## A table of mean nearest-neighbour distance and electron affinity for sheets that contain tin

Here we look at 7 sheets that contain tin. Their mean nearest-neighbour distance and electron affinity, as listed below, are results of calculations with PBEsol+D3(BJ), performed in SIESTA.

| crystal | form | mean nearest-neighbour distance (Å) | electron affinity (eV) |
|---|---|---|---|
| SiGeSn2S8 | single layer | 2.403 | 5.576 |
| SiGeSn2Se2S6 | single layer | 2.429 | 5.573 |
| SiGeSn2Se4S4 | single layer | 2.456 | 5.560 |
| SiGeSn2Se8 | single layer | 2.556 | 5.511 |
| SiGeSn2Se6S2 | single layer | 2.502 | 5.469 |
| SnSe2 | 4 layers | 2.730 | 5.327 |
| SnS2 | single layer | 2.585 | 5.305 |

- Of the crystals in the table, SiGeSn2S8 has the largest electron affinity, 5.576 eV, and SnS2 has the smallest, 5.305 eV.
- Broadly speaking, the mean nearest-neighbour distance decreases as the electron affinity increases in this set, so that a larger electron affinity generally means a smaller mean nearest-neighbour distance.
- Not every crystal fits this picture. For SiGeSn2Se8 the electron affinity is 5.511 eV, which is larger than the 5.469 eV of SiGeSn2Se6S2, but for SiGeSn2Se6S2 the mean nearest-neighbour distance is 2.502 Å, and that of SiGeSn2Se8, 2.556 Å, is larger.